### Calculated volume per atom, longitudinal speed of sound and transverse speed of sound for crystals that contain sodium

For 12 crystals that contain sodium we calculated the volume per atom, longitudinal speed of sound and transverse speed of sound with PBEsol, using Quantum ESPRESSO, and the results are collected in the following table.

| crystal | volume per atom (Å³) | longitudinal speed of sound (km/s) | transverse speed of sound (km/s) |
|---|---|---|---|
| NaLiH2 (P4/mmm) | 11.13 | 7.4 | 4.8 |
| Na2TaNbO6 (R3) | 11.83 | 6.1 | 3.4 |
| K3NaH4 (Pm-3m) | 19.95 | 4.7 | 2.9 |
| NaPt2 (cubic Laves) | 17.38 | 4.3 | 2.4 |
| Na3As (P6_3/mmc) | 24.77 | 4.2 | 2.4 |
| NaLiSe (half-Heusler) | 22.14 | 4.1 | 2.2 |
| NaPF6 (Fm-3m) | 15.24 | 3.9 | 2.0 |
| NaLi3Te2 (Pn-3m) | 25.14 | 3.6 | 2.0 |
| KNa (CsCl type) | 51.31 | 2.9 | 1.5 |
| KNaI2 (P4/mmm) | 38.19 | 2.6 | 1.4 |
| NaAsF6 (R-3) | 14.89 | 2.4 | 1.6 |
| CsNa2 (P6_3/mmc) | 54.08 | 2.1 | 1.2 |

The transverse speed of sound and the longitudinal speed of sound mostly rise together here. Not every pair fits. NaAsF6 has a transverse speed of sound of 1.6 km/s and KNa one of 1.5 km/s, so the transverse speed of sound of NaAsF6 is higher, but the longitudinal speed of sound of NaAsF6 is lower: 2.4 km/s, compared with 2.9 km/s for KNa.